The data cover 19 crystals that contain calcium. Their Poisson's ratio, transverse speed of sound and Young's modulus were computed in the unnamed plane-wave code at the r2SCAN level.

| crystal | structure | Poisson's ratio | transverse speed of sound (km/s) | Young's modulus (GPa) |
|---|---|---|---|---|
| Ca6Ge2SO | C2/m | 0.29 | 2.9 | 63.84 |
| CaCdGeP2 | P6_3mc | 0.27 | 2.7 | 75.35 |
| CaPd5 | P6/mmm | 0.32 | 2.5 | 141.27 |
| CaWO4 | I4_1/amd | 0.34 | 2.4 | 78.81 |
| Ca2CdHgS4 | P3m1 | 0.42 | 1.5 | 23.84 |
| BaCaW2O8 | I-4 | 0.32 | 2.1 | 75.64 |
| CaCuO2 | P4/mmm | 0.27 | 3.9 | 188.65 |
| CaClF | P4/nmm | 0.28 | 3.1 | 73.67 |
| Ca3La3CdPb | R-3m | 0.25 | 1.9 | 47.10 |
| Ca2MgTeO6 | Fm-3m | 0.23 | 4.5 | 228.07 |
| SrCaSn2O6 | P4/mmm | 0.26 | 4.1 | 244.55 |
| CaGeO3 | cubic perovskite | 0.23 | 5.2 | 334.61 |
| Ca2Mg4Te5S | C2/m | 0.25 | 2.5 | 71.36 |
| BaSrCa2Sb2O | Imm2 | 0.23 | 2.4 | 61.41 |
| Ca3GeS | Imma | 0.31 | 2.6 | 47.26 |
| Ca3La3Pb2 | R-3m | 0.22 | 2.0 | 57.86 |
| CaB6 | Pm-3m | 0.25 | 6.1 | 229.91 |
| Ba2SrCaLi4Bi4 | C2/m | 0.19 | 2.0 | 56.73 |
| CaMg2Hg3O6 | C2/m | 0.38 | 1.8 | 70.47 |

Among these crystals, the Young's modulus is highest for CaGeO3 (334.61 GPa). It is lowest for Ca2CdHgS4 (23.84 GPa). A higher transverse speed of sound tends to go with a higher Young's modulus. The rule does not hold for every pair. Ca6Ge2SO and CaWO4 go against this tendency. Ca6Ge2SO has the higher transverse speed of sound of the two (2.9 km/s against 2.4 km/s). Yet its Young's modulus is lower (63.84 GPa against 78.81 GPa). Split the table by whether the crystals contain sulfur. The 4 that do have a mean Young's modulus of 51.58 GPa. The others average 130.94 GPa.